For 7 crystals of three elements, the table gives the band gaps as PBE calculations in ABINIT 10.8.3 yield them. All calculations start from structures that LDA had already relaxed. We derive the mean atomic mass from the formula rather than from the calculations.

| crystal | structure | band gap (eV) | mean atomic mass (u) |
|---|---|---|---|
| Zn2TeSe | P3m1 | 0.678 | 84.33 |
| Zr5SiN8 | I-4 | 1.571 | 42.59 |
| Zn2SeS | P4/mmm | 0.000 | 60.45 |
| Cs4Ba3Na5 | Amm2 | 0.000 | 88.21 |
| Si3Ge3N8 | C2 | 3.207 | 29.59 |
| AlPO4 | C222_1 | 5.781 | 20.33 |
| TiGeO4 | P2_1 | 4.187 | 30.75 |

The table shows a tendency for the band gap to decrease as the mean atomic mass increases. One exception involves Zn2TeSe and Zn2SeS. Although Zn2TeSe has the higher mean atomic mass, with 84.33 u against 60.45 u, its band gap of 0.678 eV is larger than that of Zn2SeS, 0.000 eV. Band gaps calculated with PBE are usually smaller than measured ones.